# Crystals that contain calcium: band gaps

This table gives calculated values of the band gaps for 9 crystals that contain calcium. The calculations used WC as implemented in FLEUR. The crystal structures had been relaxed with PBEsol before these calculations. The mean atomic mass requires no calculation beyond the formula, so it is not a computed result.

```
crystal,mean atomic mass (u),band gap (eV)
CaHfCd2Sn4 (P4/mmm),114.78,0.00
Ca2AsI (R-3m),70.49,1.37
Ca3BiN (Pm-3m),68.64,0.33
CaHgO2 (R-3m),68.17,2.27
CaBe2Sb2 (P-3m1),60.32,0.21
CaYAsS (P4/mmm),58.99,0.00
CaZn2P2 (P-3m1),46.56,0.73
CaSb2O6 (P-31m),42.18,2.86
Ca2N (R-3m),31.39,0.00
```

With 68.64 u and 68.17 u, Ca3BiN and CaHgO2 are nearly matched in mean atomic mass. In band gap, however, they differ clearly: 0.33 eV for Ca3BiN and 2.27 eV for CaHgO2. There is no obvious connection here between the mean atomic mass and the band gap.